Crystals that contain chlorine and their volume per atom and density

Here we collect the volume per atom and density of 10 crystals that contain chlorine. The values come from calculations with PBE, run in the unnamed code. Unlike the other columns, the mean atomic mass is not computed. It is fixed by the formula. PBE usually gives volumes slightly larger than measured. Densities therefore come out slightly too low.

```
crystal     structure  volume per atom (Å³)  mean atomic mass (u)  density (g/cm³)
LiMgCl2         P-4m2                 24.00                    26            1.767
LiCl        CsCl type                 17.71                    21            1.987
CoCl3       ReO3 type                 25.28                    41            2.714
Ga2Cl3          Pn-3m                 29.32                    49            2.784
ScI2Cl         P6/mmm                 44.75                    84            3.100
Na3TlCl4        Im-3m                 24.36                    52            3.537
AgCl      zinc blende                 27.80                    72            4.280
LaTlCl4        P4/mmm                 30.84                    81            4.353
SnCl             R-3m                 25.35                    77            5.049
NbCl           P4/nmm                 18.54                    64            5.750
```

The mean atomic mass and the volume per atom tend to rise together. A higher mean atomic mass usually goes with a larger volume per atom. NbCl and CoCl3 go against this trend. NbCl has the higher mean atomic mass of the two, 64 u against 41 u. Yet its volume per atom is smaller: 18.54 Å³ against 25.28 Å³. SnCl and Ga2Cl3 are another exception. SnCl has the higher mean atomic mass, with 77 u against 49 u. Yet its volume per atom is smaller than that of Ga2Cl3, with 25.35 Å³ against 29.32 Å³. The smallest volume per atom belongs to LiCl (17.71 Å³). The largest belongs to ScI2Cl (44.75 Å³).